Exercise: mean nearest-neighbour distance and net spin moment per atom for crystals that contain fluorine

This exercise uses 15 crystals that contain fluorine. Their mean nearest-neighbour distance and net spin moment per atom come from calculations with PBE in VASP.

```
crystal	structure	mean nearest-neighbour distance (Å)	net moment per atom (μB)
AlGaFe2F10	C2/m	1.868	0.57
Cr2HF	P-4m2	1.842	1.37
Cs3FeF6	Fm-3m	2.351	0.50
GdScF6	P-3m1	2.191	0.88
Cs2LiMoF6	Fm-3m	2.317	0.30
Na2PrTe2F	Cmmm	2.820	0.34
RbFeF3	cubic perovskite	2.283	0.00
Rb2NaCrF6	Fm-3m	2.201	0.30
NaMn7O7F	P3m1	2.081	2.19
CuSnF6	R-3	2.012	0.12
Fe3O2F4	Pmn2_1	1.991	1.56
CrCoF4	Cmmm	2.015	0.17
NaCrF3	Cmcm	2.151	0.80
Li3VF6	R-3	1.939	0.20
Mn2NF	R-3m	2.111	1.50
```

Is the mean nearest-neighbour distance related to the net spin moment per atom here? The table shows no clear link. Of all the crystals, NaMn7O7F has the largest net spin moment per atom. It is 2.19 μB. At the other end stands RbFeF3, with 0.00 μB.

Keep in mind that calculations of this kind cannot tell us whether every crystal here can be made. Some are known only on paper.